# Computed minimum direct gaps across crystals that contain titanium

For 15 crystals that contain titanium, I calculated minimum direct gaps with LAK in VASP, and the table collects them. The crystal structures had been relaxed with PBE before these calculations. Unlike the other columns, the mean atomic mass follows from the formula alone.

<table>
<tr><th>crystal</th><th>structure</th><th>mean atomic mass (u)</th><th>minimum direct gap (eV)</th></tr>
<tr><td>TiSiC2</td><td>P6_3mc</td><td>25</td><td>1.39</td></tr>
<tr><td>HfTiO4</td><td>P2_1/m</td><td>48</td><td>4.04</td></tr>
<tr><td>TiO2</td><td>Pbcn</td><td>27</td><td>3.17</td></tr>
<tr><td>TiO2</td><td>rutile</td><td>27</td><td>2.34</td></tr>
<tr><td>Sc2TiSiO7</td><td>Cm</td><td>25</td><td>4.73</td></tr>
<tr><td>Sr2HfTiO6</td><td>P4/mmm</td><td>50</td><td>2.76</td></tr>
<tr><td>Ba3Ti2SnO9</td><td>Amm2</td><td>51</td><td>2.99</td></tr>
<tr><td>HfTi3O8</td><td>Cmmm</td><td>38</td><td>2.52</td></tr>
<tr><td>SrCaTi2O6</td><td>P4/mmm</td><td>32</td><td>2.70</td></tr>
<tr><td>Ti3SiO8</td><td>C2/m</td><td>25</td><td>2.01</td></tr>
<tr><td>Ba2CaTi3O9</td><td>Amm2</td><td>40</td><td>3.20</td></tr>
<tr><td>PbTiO3</td><td>cubic perovskite</td><td>61</td><td>2.19</td></tr>
<tr><td>TiGe2SnO6</td><td>Amm2</td><td>41</td><td>2.57</td></tr>
<tr><td>KTi2BiO6</td><td>Amm2</td><td>44</td><td>3.55</td></tr>
<tr><td>Sr2Ti2Se3O3</td><td>Cmmm</td><td>56</td><td>0.48</td></tr>
</table>

No clear trend links minimum direct gap to mean atomic mass in this set. As with any calculation of this kind, it is not clear from these results whether all of these crystals can be made. Some have never been made.